## Density, shortest interatomic distance and c/a ratio across crystals that contain antimony

This brief covers 6 crystals that contain antimony. Their density, shortest interatomic distance and c/a ratio, as listed in the table, were calculated with PBEsol in the unnamed plane-wave code. The mean atomic mass requires no calculation beyond the formula and is given for reference.

```
crystal            density (g/cm³)  mean atomic mass (u)  shortest distance (Å)    c/a
HgSb2O6 (P-31m)                7.5                 60.01                   2.01  0.923
Cu3SbSe4 (I-42m)               5.9                 78.54                   2.37  1.987
LaZnSbO (P4/nmm)               6.9                 85.51                   2.39  2.250
Na3Sb (P6_3/mmc)               2.7                 47.68                   3.07  1.779
InSb (wurtzite)                5.7                118.29                   2.82  1.646
CsCr3Sb5 (P6/mmm)              6.3                 99.74                   2.67  1.712
```

A larger shortest interatomic distance is, for the most part, accompanied by a lower density. The tendency does not hold for LaZnSbO compared with Cu3SbSe4. Although the shortest interatomic distance of LaZnSbO is larger, 2.39 Å as opposed to 2.37 Å, its density of 6.9 g/cm³ is higher than the 5.9 g/cm³ of Cu3SbSe4. The highest density in the table belongs to HgSb2O6 (7.5 g/cm³). The lowest belongs to Na3Sb (2.7 g/cm³).